We ran LDA calculations in CP2K 2026.2 for 11 crystals of three elements. The table shows the resulting transverse speed of sound and Poisson's ratio.

```json
[
  {"crystal": "Ti2CN", "structure": "P4/mmm", "transverse speed of sound (km/s)": 6.447, "Poisson's ratio": 0.2074},
  {"crystal": "B4SbAs3", "structure": "P-43m", "transverse speed of sound (km/s)": 4.613, "Poisson's ratio": 0.1498},
  {"crystal": "AlInO3", "structure": "cubic perovskite", "transverse speed of sound (km/s)": 3.872, "Poisson's ratio": 0.2925},
  {"crystal": "Ga3SbP2", "structure": "P3m1", "transverse speed of sound (km/s)": 2.936, "Poisson's ratio": 0.2597},
  {"crystal": "Ge3SnTe4", "structure": "C2/m", "transverse speed of sound (km/s)": 2.466, "Poisson's ratio": 0.2014},
  {"crystal": "GeSnTe2", "structure": "P4/mmm", "transverse speed of sound (km/s)": 2.422, "Poisson's ratio": 0.2066},
  {"crystal": "ZnAl2Te4", "structure": "P-42m", "transverse speed of sound (km/s)": 2.177, "Poisson's ratio": 0.2600},
  {"crystal": "Cd2As3P", "structure": "C2", "transverse speed of sound (km/s)": 2.053, "Poisson's ratio": 0.2960},
  {"crystal": "CsLaTe2", "structure": "R-3m", "transverse speed of sound (km/s)": 1.774, "Poisson's ratio": 0.2684},
  {"crystal": "Cd2TeSe", "structure": "Pmn2_1", "transverse speed of sound (km/s)": 1.638, "Poisson's ratio": 0.3572},
  {"crystal": "Hg2TeS", "structure": "P-4m2", "transverse speed of sound (km/s)": 1.202, "Poisson's ratio": 0.4009}
]
```

Crystals with a higher Poisson's ratio mostly have a lower transverse speed of sound. Not all crystals follow this. AlInO3 has a higher Poisson's ratio than GeSnTe2, 0.2925 against 0.2066. Its transverse speed of sound, 3.872 km/s, is still higher than the 2.422 km/s of GeSnTe2. The Poisson's ratio is highest for Hg2TeS, with 0.4009, and lowest for B4SbAs3, with 0.1498.